The table lists the calculated effective electron mass, elastic constant C33 and bulk modulus of 8 crystals of space group P6_3/mmc, obtained at the PBEsol level with VASP 6.6.1.

```
crystal  electron mass (mₑ)  C33 (GPa)  bulk modulus (GPa)
NaLiS                  0.29       32.6                33.9
LiTaTe2                0.40       78.7                57.0
Ca3BPO3                0.30      101.7                70.0
GaCuS2                 0.29      294.4                77.0
LiO                    0.90      181.3                78.6
YAuO2                  0.43      291.7               125.9
InCuO2                 0.49      337.4               134.7
CuScO2                 1.00      390.3               148.7
```

The effective electron mass and the bulk modulus tended to go up together in this table. Not every pair followed this tendency. LiTaTe2 had the larger effective electron mass (0.40 mₑ against 0.29 mₑ for GaCuS2), yet its bulk modulus was lower: 57.0 GPa against 77.0 GPa. The 5 crystals that contain oxygen had a mean effective electron mass of 0.62 mₑ, the rest one of 0.33 mₑ.